Distance to the site's neighbours, change in volume per atom and substitution energy of point defects in crystals that contain niobium

The following table contains calculated values: the distance to the site's neighbours, change in volume per atom and substitution energy of 17 point defects in crystals that contain niobium, obtained with SevenNet-l3i5 in SevenNet.

<table>
<tr><th>crystal</th><th>crystal structure</th><th>defect</th><th>mean distance to neighbours (Å)</th><th>change in volume (%)</th><th>substitution energy (eV)</th></tr>
<tr><td>HfNbCN</td><td>R3m</td><td>Zr-doped, cell of 28 atoms</td><td>2.2939</td><td>0.815</td><td>−1.1</td></tr>
<tr><td>NbN</td><td>NiAs type</td><td>O-doped, cell of 36 atoms</td><td>2.2862</td><td>0.052</td><td>−0.9</td></tr>
<tr><td>TaNbN2</td><td>Imm2</td><td>Zr-doped, cell of 36 atoms</td><td>2.2616</td><td>0.626</td><td>−0.6</td></tr>
<tr><td>NbPt2Si3</td><td>Pmc2_1</td><td>Ti-doped, cell of 24 atoms</td><td>2.7395</td><td>−0.240</td><td>−0.3</td></tr>
<tr><td>NbAl3</td><td>I4/mmm</td><td>Zr-doped, cell of 36 atoms</td><td>2.8866</td><td>1.033</td><td>−0.2</td></tr>
<tr><td>Nb2N</td><td>P-31m</td><td>O-doped, cell of 27 atoms</td><td>2.2374</td><td>0.205</td><td>−0.2</td></tr>
<tr><td>NbW2CN2</td><td>P3m1</td><td>Ta-doped, cell of 24 atoms</td><td>2.3045</td><td>−0.218</td><td>−0.1</td></tr>
<tr><td>NbSnS2</td><td>P6_3/mmc</td><td>In-doped, cell of 32 atoms</td><td>2.8296</td><td>−0.239</td><td>−0.1</td></tr>
<tr><td>TiNbSi4</td><td>F222</td><td>Hf-doped, cell of 36 atoms</td><td>2.8905</td><td>0.930</td><td>0.1</td></tr>
<tr><td>TiNbB2</td><td>Amm2</td><td>Zr-doped, cell of 28 atoms</td><td>2.4731</td><td>1.209</td><td>0.4</td></tr>
<tr><td>TaNb2CN2</td><td>C2</td><td>B-doped, +2.4% biaxial strain in the (100) plane, cell of 24 atoms</td><td>2.3007</td><td>0.428</td><td>0.9</td></tr>
<tr><td>Nb3Al5</td><td>Pmmm</td><td>Hg-doped, cell of 32 atoms</td><td>2.9489</td><td>0.980</td><td>1.0</td></tr>
<tr><td>Ba2TiNbO6</td><td>P4/mmm</td><td>Cs-doped, cell of 30 atoms</td><td>2.9807</td><td>1.798</td><td>2.6</td></tr>
<tr><td>NbAlRu2</td><td>Heusler</td><td>Hg-doped, cell of 32 atoms</td><td>2.7926</td><td>1.123</td><td>3.0</td></tr>
<tr><td>LiNbO2</td><td>P6_3/mmc</td><td>Se-doped, cell of 32 atoms</td><td>2.5486</td><td>10.189</td><td>4.8</td></tr>
<tr><td>Ti2NbN3</td><td>I4/mmm</td><td>Sn-doped, cell of 30 atoms</td><td>2.1832</td><td>1.631</td><td>4.8</td></tr>
<tr><td>Hf2TaNbN4</td><td>P-6m2</td><td>Sn-doped, cell of 32 atoms</td><td>2.4103</td><td>1.280</td><td>5.7</td></tr>
</table>

On the whole, the crystals with the larger change in volume per atom are also those with the higher substitution energy. Compare Zr-doped HfNbCN with In-doped NbSnS2. The change in volume per atom is larger for Zr-doped HfNbCN (0.815 %, against −0.239 %), while the substitution energy of Zr-doped HfNbCN is lower (−1.1 eV, against −0.1 eV). The tendency is also not followed by Zr-doped NbAl3 and B-doped TaNb2CN2. In this pair it is Zr-doped NbAl3 that has the larger change in volume per atom, at 1.033 % compared with 0.428 % for B-doped TaNb2CN2. Its substitution energy, however, is lower, amounting to −0.2 eV as against 0.9 eV. The substitution energy ranges from −1.1 eV for Zr-doped HfNbCN to 5.7 eV for Sn-doped Hf2TaNbN4.

Defect energies are given for neutral defects, with atoms exchanged with the pure elements.